For 13 crystals of the NiAs type, density of states near the Fermi level and lattice parameter c were calculated with r2SCAN+SOC in the unnamed plane-wave code, and the table gives the results.

```
crystal  DOS within 0.2 eV of the Fermi level (states/eV per atom)  c (Å)
NbPt                                                          0.89  5.341
MoN                                                           0.84  5.526
NbRh                                                          0.75  5.392
ThSi                                                          0.72  7.387
NiBi                                                          0.66  5.248
NbS                                                           0.66  6.632
AuBi                                                          0.41  5.560
AuSi                                                          0.37  5.440
AuPb                                                          0.34  5.612
CuSn                                                          0.32  5.003
AuSn                                                          0.32  5.567
NbN                                                           0.18  5.582
TaN                                                           0.14  5.627
```

No clear link between lattice parameter c and density of states near the Fermi level appears here. MoN and AuPb match in lattice parameter c (5.526 Å against 5.612 Å) but not in density of states near the Fermi level (0.84 states/eV per atom against 0.34 states/eV per atom). Density of states near the Fermi level ranges from 0.14 states/eV per atom for TaN to 0.89 states/eV per atom for NbPt.